# Calculated surface energy and mean nearest-neighbour distance of films that contain iron

In this exercise we examine 9 films that contain iron. The table reports their surface energy and mean nearest-neighbour distance, each calculated with EAM as implemented in LAMMPS.

```json
[
  {"crystal": "FeNi3(100)", "crystal structure": "I4/mmm", "film": "3.5 Å", "surface energy (J/m²)": 1.82, "mean nearest-neighbour distance (Å)": 2.48},
  {"crystal": "Fe2Ni(10-10)", "crystal structure": "P-3m1", "film": "7.0 Å", "surface energy (J/m²)": 1.90, "mean nearest-neighbour distance (Å)": 2.43},
  {"crystal": "Fe3Co2Ni(100)", "crystal structure": "Cmmm", "film": "7.8 Å", "surface energy (J/m²)": 1.69, "mean nearest-neighbour distance (Å)": 2.43},
  {"crystal": "FeCoNi2(110)", "crystal structure": "Pmmm", "film": "4.0 Å", "surface energy (J/m²)": 1.73, "mean nearest-neighbour distance (Å)": 2.47},
  {"crystal": "FeNi(101)", "crystal structure": "P4/mmm", "film": "10.1 Å", "surface energy (J/m²)": 1.76, "mean nearest-neighbour distance (Å)": 2.43},
  {"crystal": "FePt(110)", "crystal structure": "P4/mmm", "film": "9.5 Å", "surface energy (J/m²)": 2.68, "mean nearest-neighbour distance (Å)": 2.59},
  {"crystal": "FeCo2Pd2(100)", "crystal structure": "C2/m", "film": "10.9 Å", "surface energy (J/m²)": 1.97, "mean nearest-neighbour distance (Å)": 2.53},
  {"crystal": "Fe4Ni(001)", "crystal structure": "I4/mmm", "film": "7.1 Å", "surface energy (J/m²)": 1.73, "mean nearest-neighbour distance (Å)": 2.46},
  {"crystal": "FeW3(110)", "crystal structure": "Fm-3m", "film": "4.4 Å", "surface energy (J/m²)": 2.45, "mean nearest-neighbour distance (Å)": 2.58}
]
```

A general tendency may be observed here: the larger the mean nearest-neighbour distance, the higher, as a rule, the surface energy. The tendency does not hold in every case. Compare FeCoNi2(110) and Fe2Ni(10-10): the former has the larger mean nearest-neighbour distance (2.47 Å against 2.43 Å), but its surface energy is lower (1.73 J/m² against 1.90 J/m²). Grouping the table, we obtain a mean surface energy of 1.77 J/m² for the 6 crystals that contain nickel and of 2.37 J/m² for all others. The highest surface energy in the table belongs to FePt(110) (2.68 J/m²), the lowest to Fe3Co2Ni(100) (1.69 J/m²).